For 13 crystals that contain tellurium, I calculated transverse speed of sound, effective hole mass, band gap and Poisson's ratio with r2SCAN in the unnamed plane-wave code, and the table collects them.

| crystal | structure | transverse speed of sound (km/s) | hole mass (mₑ) | band gap (eV) | Poisson's ratio |
|---|---|---|---|---|---|
| MgAg2SnTe3S | Cc | 1.6 | 0.28 | 0.39 | 0.356 |
| AgInTe2 | I-42d | 1.6 | 0.15 | 0.55 | 0.347 |
| NaAgTe | P4/nmm | 1.6 | 0.29 | 0.96 | 0.315 |
| Mg3Te2Se | Immm | 2.8 | 0.51 | 1.05 | 0.224 |
| PbTe | rock salt | 1.8 | 0.12 | 1.09 | 0.242 |
| GaAg2BTe4 | I-4 | 1.8 | 0.23 | 1.12 | 0.328 |
| CdTe | wurtzite | 1.6 | 0.25 | 1.21 | 0.347 |
| MgTe | NiAs type | 2.2 | 0.34 | 1.40 | 0.293 |
| Ca2Mg4Te5S | C2/m | 2.5 | 0.38 | 1.63 | 0.254 |
| Ca2Mg4TeS5 | C2/m | 3.7 | 0.44 | 2.15 | 0.233 |
| MgGa2TeSe3 | P1 | 2.1 | 0.44 | 2.19 | 0.267 |
| SrMnTeO6 | P312 | 3.3 | 2.81 | 2.30 | 0.290 |
| ZnTe2O5 | Pbcn | 2.4 | 0.65 | 2.72 | 0.303 |

Mostly, the crystals with a higher Poisson's ratio show a lower transverse speed of sound. Against the tendency, ZnTe2O5 and PbTe stand the other way round in transverse speed of sound: ZnTe2O5 has the higher Poisson's ratio (0.303 vs. 0.242), but a transverse speed of sound of 2.4 km/s, which is higher than 1.8 km/s. The Poisson's ratio of MgTe (0.293) is close to that of SrMnTeO6 (0.290). Their transverse speed of sound, however, is 2.2 km/s and 3.3 km/s respectively.